For 8 gallium-doped crystals that contain tin, the change in volume per atom, substitution energy and distance to the site's neighbours were calculated with PBEsol in the unnamed plane-wave code. The results are given below.

```
crystal    crystal structure                                                             defect  change in volume (%)  substitution energy (eV)  mean distance to neighbours (Å)
AuSn2                   Pbca                                         Ga-doped, cell of 24 atoms                 -1.33                     0.181                           2.7019
Ir5Sn7                  I4mm                                         Ga-doped, cell of 36 atoms                 -0.77                     0.143                           2.9350
Si2GeSnC2               Imm2                                         Ga-doped, cell of 30 atoms                  0.46                     0.570                           2.0053
Si2Sn                     Cm                                         Ga-doped, cell of 36 atoms                 -1.35                    -0.164                           2.4606
SiSn2Pb               P2_1/m                                         Ga-doped, cell of 32 atoms                 -2.16                    -0.466                           2.5968
SiSnSe2S2                 C2  Ga-doped, +3% biaxial strain in the (001) plane, cell of 30 atoms                 -0.34                     1.151                           2.3422
Si3Ge3Sn2                 Cm                                         Ga-doped, cell of 32 atoms                  0.23                    -0.089                           2.4663
Rh2Sn                   Pnma                                         Ga-doped, cell of 24 atoms                 -1.52                    -0.151                           2.6675
```

The change in volume per atom mostly increases along with the substitution energy, with some exceptions. Ga-doped AuSn2 is an exception to this: its substitution energy is higher than that of Ga-doped Si3Ge3Sn2 (0.181 eV against -0.089 eV), yet its change in volume per atom is smaller (-1.33 % against 0.23 %). Of the crystals in the table, Ga-doped Si2GeSnC2 has the largest change in volume per atom, at 0.46 %, and Ga-doped SiSn2Pb has the smallest change in volume per atom, at -2.16 %.